### Survey of crystals that contain barium: transverse speed of sound, volume per atom and shear modulus

For 9 crystals that contain barium, the transverse speed of sound, volume per atom and shear modulus were calculated with PBE, using GPAW 26.7.0. The table collects the results.

| crystal | structure | transverse speed of sound (km/s) | volume per atom (Å³) | shear modulus (GPa) |
|---|---|---|---|---|
| BaIrO3 | cubic perovskite | 2.53 | 13.4 | 60.0 |
| BaCaSn2O6 | Fm-3m | 3.82 | 14.0 | 88.8 |
| BaCaHf2O6 | Pmm2 | 3.23 | 14.6 | 74.6 |
| BaCa2F6 | Immm | 2.65 | 16.1 | 26.7 |
| BaPbF4 | R-3m | 1.92 | 19.2 | 22.4 |
| BaAl2P2 | P6_3/mmc | 3.42 | 24.6 | 39.9 |
| BaSr3S4 | Pm-3m | 2.83 | 29.4 | 29.8 |
| BaCa2AsP | P4mm | 1.78 | 36.7 | 9.3 |
| BaSe | rock salt | 2.11 | 37.1 | 21.4 |

The largest volume per atom belongs to BaSe (37.1 Å³), the smallest volume per atom to BaIrO3 (13.4 Å³). In general, the volume per atom is smaller where the shear modulus is higher, though not in every case. Compare BaAl2P2 with BaCa2F6: a higher shear modulus for BaAl2P2 (39.9 GPa against 26.7 GPa) comes with a larger volume per atom (24.6 Å³ against 16.1 Å³). For the volume per atom, the mean is 14.0 Å³ over the 3 crystals that contain oxygen and 27.2 Å³ over all others. A calculated result does not mean that the crystal can be made. Some of these crystals are so far only on paper.